In this section we turn to 18 point defects in crystals that contain gallium, whose outward shift of the neighbours, maximum shift of a host atom and defect formation energy were calculated with PET-OMAD-S using UPET and are set out in the table below.

| crystal | crystal structure | defect | mean outward shift of neighbours (Å) | max. shift of a host atom (Å) | defect formation energy (eV) |
|---|---|---|---|---|---|
| Ga2PN | P3m1 | N vacancy, cell of 35 atoms | 0.03 | 0.57 | 1.8 |
| Ga4SbAs2P | P3m1 | Ga vacancy (next to 1 As and 3 Sb), cell of 31 atoms | -0.38 | 0.43 | 1.4 |
| Ga3As2P | I-4m2 | Ga vacancy (next to 2 As and 2 P), cell of 29 atoms | -0.28 | 0.41 | 3.5 |
| Ga6As3P2N | Cm | Ga vacancy (site 2 of 6), cell of 35 atoms | 0.37 | 0.41 | 4.0 |
| AlGa5Sb6 | C222 | Ga vacancy (site 2 of 3), cell of 23 atoms | -0.34 | 0.38 | 2.1 |
| Al4Ga2As5P | P3m1 | Al vacancy (site 4 of 4), cell of 35 atoms | -0.22 | 0.24 | 3.9 |
| GaAlP2 | P4/mmm | Al-on-P antisite (next to 4 Al and 2 Ga), cell of 32 atoms | 0.16 | 0.18 | 1.5 |
| GaIn3O6 | R3 | Ga-on-In antisite (site 2 of 3), cell of 40 atoms | -0.12 | 0.16 | -0.5 |
| GaIn3Sb3P | Amm2 | In-on-Ga antisite, cell of 32 atoms | 0.13 | 0.15 | 0.2 |
| GaInAsP | R3m | Ga-on-In antisite, cell of 28 atoms | -0.14 | 0.15 | -0.3 |
| GaIn2Sb3 | P3m1 | Ga-on-In antisite (site 2 of 2), +2% biaxial strain in the (0001) plane, cell of 24 atoms | -0.12 | 0.14 | 0.0 |
| Nb4GaSe8 | F-43m | Nb vacancy, cell of 25 atoms | -0.03 | 0.14 | 2.8 |
| GaCuSe2 | I-42d | Ga-on-Cu antisite, cell of 32 atoms | 0.10 | 0.12 | 1.2 |
| Nb6AlGa | Pm-3 | Al-on-Nb antisite, cell of 32 atoms | 0.02 | 0.11 | -0.3 |
| AlGa5As6 | P3m1 | As-on-Ga antisite (site 3 of 5), cell of 36 atoms | 0.10 | 0.10 | 1.9 |
| AlGa5Ru6 | Pmmm | Ga vacancy (site 2 of 3), cell of 23 atoms | -0.01 | 0.05 | 3.4 |
| AlGaAu | I-4m2 | Al-on-Ga antisite, +4.5% biaxial strain in the (001) plane, cell of 24 atoms | -0.01 | 0.03 | -0.3 |
| Al2Ga2InSb5 | R3m | Ga-on-Al antisite (site 2 of 2), cell of 30 atoms | -0.01 | 0.01 | 0.0 |

If one sets the maximum shift of a host atom against the outward shift of the neighbours, no consistent pattern emerges for these crystals. Among these crystals the outward shift of the neighbours is largest for the Ga vacancy in Ga6As3P2N, at 0.37 Å, and smallest for the Ga vacancy in Ga4SbAs2P, at -0.38 Å. Throughout, the defects carry no charge, and their energies are referred to the pure elements as the source and sink of atoms.